# The maximum shift of a host atom, outward shift of the neighbours, defect formation energy and gap between filled and empty levels of selenium vacancies in crystals that contain sulfur

The table below lists the maximum shift of a host atom, outward shift of the neighbours, defect formation energy and gap between filled and empty levels of 10 selenium vacancies in crystals that contain sulfur, calculated with PBE in VASP.

```
crystal      crystal structure                                                                  defect  max. shift of a host atom (Å)  mean outward shift of neighbours (Å)  defect formation energy (eV)  gap between filled and empty levels (eV)
Sr2SeS                  P4/nmm                              Se vacancy (site 2 of 2), cell of 31 atoms                            0.0                                -0.005                          4.54                                      0.00
MgZn3Se2S2                P3m1                    Se vacancy (next to 3 Mg and 1 Zn), cell of 31 atoms                            0.4                                -0.203                          3.43                                      1.03
Cd4Se3S                  P-43m                                            Se vacancy, cell of 31 atoms                            0.7                                -0.146                          2.68                                      1.04
Cd5Se2S3                   R3m                              Se vacancy (site 2 of 2), cell of 29 atoms                            0.6                                -0.321                          2.62                                      0.92
WSeS                         –                       Se vacancy (site 3 of 3), sheet, cell of 26 atoms                            0.1                                -0.043                          2.49                                      1.18
Mo3Se2S4                     –                                     Se vacancy, sheet, cell of 35 atoms                            0.1                                -0.004                          2.38                                      1.04
Pb2SeS                    Pmmm  Se vacancy, +0.75% biaxial strain in the (100) plane, cell of 31 atoms                            0.1                                -0.100                          2.02                                      0.00
ZnCdSeS                   P3m1                    Se vacancy (next to 3 Cd and 1 Zn), cell of 31 atoms                            0.6                                -0.291                          2.02                                      1.14
Zn3Cd3Se2S4               P3m1                    Se vacancy (next to 3 Cd and 1 Zn), cell of 35 atoms                            0.6                                -0.345                          1.84                                      1.15
Zn2Hg2SeS3                Pmm2                                            Se vacancy, cell of 31 atoms                            0.8                                -0.165                          1.49                                      1.04
```

A tendency can be observed for the maximum shift of a host atom to be smaller in crystals whose outward shift of the neighbours is larger, though not without exceptions. The Se vacancy in Zn2Hg2SeS3 departs from this tendency: its outward shift of the neighbours is larger than that of the Se vacancy in Cd5Se2S3 (-0.165 Å against -0.321 Å), yet its maximum shift of a host atom is larger (0.8 Å against 0.6 Å). Another case of this kind concerns the Se vacancy in Cd4Se3S and the Se vacancy in MgZn3Se2S2. Of the two, the Se vacancy in Cd4Se3S has the larger outward shift of the neighbours, -0.146 Å as opposed to -0.203 Å, whereas its maximum shift of a host atom is larger: 0.7 Å against 0.4 Å for the Se vacancy in MgZn3Se2S2. Among these crystals, the outward shift of the neighbours is largest for the Se vacancy in Mo3Se2S4 (-0.004 Å) and smallest for the Se vacancy in Zn3Cd3Se2S4 (-0.345 Å). The mean outward shift of the neighbours is -0.276 Å for the 4 crystals that contain cadmium and -0.087 Å for those that do not.

The defect energies refer to neutral defects, with atoms exchanged with the pure elements.